Listed below are 11 crystals of space group R3m together with their mean nearest-neighbour distance, effective electron mass and density. Each value comes from a calculation with r2SCAN+rVV10 in VASP 6.6.1.

```
crystal    mean nearest-neighbour distance (Å)  electron mass (mₑ)  density (g/cm³)
TaBiC2                                    2.12                0.53              9.0
MoTe2                                     2.72                0.55              7.5
GeBi2Se4                                  2.82                0.57              7.0
VBiC2                                     2.02                0.78              6.8
GeBiSbTe4                                 3.00                0.11              6.8
Sb2Te2S                                   2.90                0.17              6.0
AsPTe2Se                                  2.75                0.11              5.7
KNbO3                                     2.07                0.71              4.6
ScGeSbS4                                  2.56                0.96              3.9
Mg2AsBr                                   2.55                0.18              3.0
NaCNO                                     1.50                0.62              2.0
```

Two crystals with nearly equal mean nearest-neighbour distance are ScGeSbS4 (2.56 Å) and Mg2AsBr (2.55 Å). Their effective electron mass still differs clearly: 0.96 mₑ for ScGeSbS4, 0.18 mₑ for Mg2AsBr. In most cases, a larger mean nearest-neighbour distance goes together with a smaller effective electron mass.

One exception: GeBi2Se4 has a larger mean nearest-neighbour distance than Mg2AsBr (2.82 Å against 2.55 Å), while the effective electron mass of GeBi2Se4 is larger (0.57 mₑ against 0.18 mₑ). Another exception is ScGeSbS4 compared with NaCNO. The mean nearest-neighbour distance of ScGeSbS4 is larger, at 2.56 Å versus 1.50 Å, but its effective electron mass (0.96 mₑ) is larger than that of NaCNO (0.62 mₑ). Taking the 4 crystals that contain tellurium as one group, their mean effective electron mass is 0.24 mₑ. The remaining crystals have a mean of 0.62 mₑ.